### Computed distance to the site's neighbours and maximum atomic spin moment for a set of iron-doped crystals

Listed below are 20 iron-doped crystals with their distance to the site's neighbours and maximum atomic spin moment. All values were computed with PBEsol using the unnamed plane-wave code.

| crystal | crystal structure | defect | mean distance to neighbours (Å) | max. spin moment of an atom (μB) |
|---|---|---|---|---|
| CuPd7 | Fm-3m | Fe-doped, cell of 32 atoms | 2.712 | 3.42 |
| HfTiPb2O6 | Pmm2 | Fe-doped, cell of 40 atoms | 1.938 | 2.69 |
| CdSiP2 | I-42d | Fe-doped, cell of 40 atoms | 2.323 | 2.89 |
| AlIr | CsCl type | Fe-doped, cell of 32 atoms | 2.597 | 3.08 |
| Nb2O5 | C2/c | Fe-doped, cell of 28 atoms | 1.873 | 1.87 |
| Ti3MoSi4 | Pmmm | Fe-doped, −1.5% biaxial strain in the (010) plane, cell of 32 atoms | 2.668 | 1.71 |
| TiCo2 | cubic Laves | Fe-doped, cell of 24 atoms | 2.305 | 0.90 |
| OsMo3 | Pm-3n | Fe-doped, cell of 32 atoms | 2.729 | 1.89 |
| Mg2VO4 | spinel | Fe-doped, cell of 28 atoms | 1.895 | 3.72 |
| NbNiSi | half-Heusler | Fe-doped, cell of 24 atoms | 2.449 | 2.79 |
| Rh3Si2 | P-3m1 | Fe-doped, cell of 30 atoms | 2.619 | 1.21 |
| SiO2 | P3_221 | Fe-doped, cell of 27 atoms | 1.755 | 2.88 |
| SnSb2Te4 | – | Fe-doped, sheet, cell of 28 atoms | 2.802 | 3.06 |
| MnF2 | P4_2/mnm | Fe-doped, cell of 24 atoms | 2.076 | 4.10 |
| CdTe | wurtzite | Fe-doped, cell of 36 atoms | 2.602 | 3.18 |
| Co2Si | Pnma | Fe-doped, cell of 24 atoms | 2.488 | 0.23 |
| MgAl2O4 | Cmcm | Fe-doped, cell of 42 atoms | 2.161 | 3.42 |
| InPd | CsCl type | Fe-doped, cell of 32 atoms | 2.740 | 3.12 |
| In5As3N2 | R3m | Fe-doped, cell of 30 atoms | 2.153 | 3.14 |
| ZnSnO3 | R-3 | Fe-doped, cell of 40 atoms | 1.960 | 3.08 |

Fe-doped MnF2 has the largest maximum atomic spin moment in the table, 4.10 μB. The smallest is that of Fe-doped Co2Si, 0.23 μB. The data show no systematic dependence of maximum atomic spin moment on distance to the site's neighbours.